The table below gives the elastic constant C12 and elastic constant C33 of 14 crystals of three elements, calculated with PET-OMAD-S+D3(BJ) in UPET.

| crystal | structure | C12 (GPa) | C33 (GPa) |
|---|---|---|---|
| YScCl6 | R3 | 17.0 | 23.30 |
| NaCdP | P6_3mc | 36.3 | 33.92 |
| Al2SeS | P-6m2 | 31.8 | 52.09 |
| Mg3Te2S | P3m1 | 35.0 | 68.99 |
| Mg4CdS5 | I-4m2 | 39.9 | 70.51 |
| Ga4InSb5 | I-4m2 | 23.9 | 72.41 |
| Be2TeS | P-4m2 | 22.1 | 132.65 |
| SrNiO3 | P6_3mc | 59.4 | 207.33 |
| HfSiC2 | P6_3mc | 109.3 | 272.64 |
| YInN2 | R-3m | 114.6 | 285.67 |
| Sc3In2N5 | R-3m | 111.8 | 375.73 |
| GaInN2 | R-3m | 154.0 | 400.27 |
| ZrSi5C6 | P31m | 152.1 | 406.71 |
| YSc2N3 | I4/mmm | 105.8 | 417.63 |

At 154.0 GPa, the elastic constant C12 of GaInN2 is the highest in the set. At the other end is YScCl6, with 17.0 GPa. On the whole, the elastic constant C12 and the elastic constant C33 rise together: a higher elastic constant C12 mostly goes with a higher elastic constant C33. One exception is NaCdP. Its elastic constant C12 of 36.3 GPa is higher than the 22.1 GPa of Be2TeS, but its elastic constant C33, 33.92 GPa, is lower than that of Be2TeS, 132.65 GPa. YInN2 and YSc2N3 likewise depart from the pattern. The elastic constant C12 is higher for YInN2 (114.6 GPa) than for YSc2N3 (105.8 GPa), whereas the elastic constant C33 is lower for YInN2 (285.67 GPa) than for YSc2N3 (417.63 GPa).